## A data brief on crystals of space group I-4m2 that contain arsenic: maximum zone-centre phonon frequency without LO shift, band gap, volume per atom and minimum optical phonon frequency

The table below gives the maximum zone-centre phonon frequency without LO shift, band gap, volume per atom and minimum optical phonon frequency of 9 crystals of space group I-4m2 that contain arsenic, calculated with PBEsol in SIESTA.

| crystal | max. phonon at Γ, no LO shift (cm⁻¹) | band gap (eV) | volume per atom (Å³) | min. optical phonon at Γ (cm⁻¹) |
|---|---|---|---|---|
| Al3As2P | 427.7 | 1.379 | 22.32 | 88.2 |
| Ga3As2P | 349.5 | 0.814 | 22.26 | 72.0 |
| Al3SbAs2 | 369.1 | 1.147 | 25.21 | 67.0 |
| In3AsN2 | 470.4 | 0.000 | 19.52 | 55.1 |
| In3As2P | 301.4 | 0.000 | 27.74 | 48.7 |
| In3Sb2As | 199.4 | 0.000 | 32.95 | 36.6 |
| In5As2N3 | 465.5 | 0.000 | 20.33 | 32.8 |
| In5Sb3As2 | 206.9 | 0.000 | 32.54 | 32.7 |
| GeBiAsTe4 | 121.3 | 0.000 | 30.29 | −112.1 |

On the whole, the volume per atom and the maximum zone-centre phonon frequency without LO shift move in opposite directions: a larger volume per atom mostly goes with a lower maximum zone-centre phonon frequency without LO shift. The trend does not hold for Al3As2P and Ga3As2P. Although Al3As2P has a larger volume per atom (22.32 Å³ versus 22.26 Å³), its maximum zone-centre phonon frequency without LO shift is higher, at 427.7 cm⁻¹ compared with 349.5 cm⁻¹. The 3 crystals that contain antimony have a mean volume per atom of 30.23 Å³, while the others have a mean of 23.74 Å³. The band gaps here come from PBEsol, which usually underestimates them compared with measurement. When reading the phonon frequencies in this table, treat a negative value as an imaginary frequency. It indicates that this form of the structure is not stable.